This section collects band gaps for 12 crystals of three elements. The values are results of LDA calculations carried out with FLEUR. These calculations start from structures that had previously been relaxed with HSE06. The mean atomic mass listed in the table is not a calculated result. It follows directly from the chemical formula.

| crystal | structure | mean atomic mass (u) | band gap (eV) |
|---|---|---|---|
| CaSiO3 | cubic perovskite | 23 | 3.90 |
| TiZnO3 | R3c | 32 | 2.93 |
| AlB2N3 | P-4m2 | 15 | 2.21 |
| AlAgS2 | I-42d | 50 | 1.73 |
| MgCdS2 | P3m1 | 50 | 1.71 |
| AlAgS2 | P3m1 | 50 | 1.57 |
| GeSiC2 | P-4m2 | 31 | 1.41 |
| ZnSnO3 | R3c | 46 | 1.37 |
| GeSnC2 | P-4m2 | 54 | 1.28 |
| Sn2SeS3 | R-3m | 69 | 0.66 |
| GaAgO2 | R-3m | 52 | 0.64 |
| AlAuSe2 | I-42d | 95 | 0.00 |

The band gap and the mean atomic mass tend to move in opposite directions: a larger band gap usually comes with a lower mean atomic mass. Against this trend, AlAgS2 (I-42d) has a larger band gap than GeSiC2 (1.73 eV versus 1.41 eV), and still the mean atomic mass of AlAgS2 (I-42d) is higher: 50 u against 31 u. The comparison of MgCdS2 with ZnSnO3 also runs against the tendency. Although the band gap of MgCdS2 is larger (1.71 eV against 1.37 eV), its mean atomic mass of 50 u is higher than the 46 u found for ZnSnO3.